**Table of net spin moment per atom and Fermi velocity for crystals of two elements**

This table holds net spin moment per atom and Fermi velocity for 19 crystals of two elements. The values come from PBE calculations in FLEUR. The structures were relaxed beforehand with PBEsol. Mean atomic mass comes from the formula, not from the calculations.

| crystal | mean atomic mass (u) | net moment per atom (μB) | mean Fermi velocity (×10⁵ m/s) |
|---|---|---|---|
| GdBi (rock salt) | 183.12 | 3.489 | 4.339 |
| CoAu3 (Cu3Au type) | 162.46 | 0.434 | 2.685 |
| MnW3 (R-3m) | 151.61 | 0.313 | 4.508 |
| CoIr2 (CdI2 type) | 147.79 | 0.527 | 4.723 |
| LaSm (P4/mmm) | 144.63 | 3.212 | 1.367 |
| CoPt (NiAs type) | 127.01 | 1.093 | 3.678 |
| FePt (R-3m) | 125.46 | 1.568 | 4.518 |
| TmP (rock salt) | 99.95 | 0.825 | 0.649 |
| FePd3 (P4/mmm) | 93.78 | 0.978 | 4.698 |
| VPd3 (I4/mmm) | 92.55 | 0.111 | 2.966 |
| GdMg (CsCl type) | 90.78 | 3.784 | 2.858 |
| FeSb (NiAs type) | 88.80 | 0.558 | 3.328 |
| CdCo (WC type) | 85.67 | 0.732 | 2.480 |
| Ni2Pd (I4/mmm) | 74.60 | 0.558 | 2.691 |
| Co3Pd (P-6m2) | 70.80 | 1.347 | 3.014 |
| NbCo2 (CdI2 type) | 70.26 | 0.894 | 3.095 |
| GaCo (R-3m) | 64.33 | 0.365 | 3.827 |
| VFe2 (CdI2 type) | 54.21 | 0.603 | 2.726 |
| VMn (WC type) | 52.94 | 0.703 | 2.687 |

The net spin moment per atom is largest for GdMg (3.784 μB) and smallest for VPd3 (0.111 μB). Across these entries, net spin moment per atom and mean atomic mass vary without a clear connection.